# The mean nearest-neighbour distance and band gap of some crystals of space group P2/c

The table lists the mean nearest-neighbour distance and band gap of 13 crystals of space group P2/c. All values were calculated with rev-vdW-DF2 in VASP 6.6.1.

| crystal | mean nearest-neighbour distance (Å) | band gap (eV) |
|---|---|---|
| ZrI4 | 2.785 | 1.71 |
| ZrHfSe4 | 2.678 | 0.25 |
| PtSnSe4 | 2.570 | 0.00 |
| ZrCl4 | 2.399 | 3.48 |
| HfCl4 | 2.377 | 3.84 |
| CrClO | 2.083 | 1.31 |
| VClO | 2.074 | 0.00 |
| Hg2TeO4 | 1.984 | 0.29 |
| Cd2SO4 | 1.730 | 1.58 |
| Hg2SO4 | 1.701 | 1.84 |
| Zn2SO4 | 1.665 | 2.42 |
| Mg2SO4 | 1.659 | 0.98 |
| Cu2SO4 | 1.629 | 0.85 |

We see no clear link between the band gap and the mean nearest-neighbour distance here. We can follow one element down its group: Zn2SO4 2.42 eV, Cd2SO4 1.58 eV, Hg2SO4 1.84 eV. The band gap does not follow a single direction.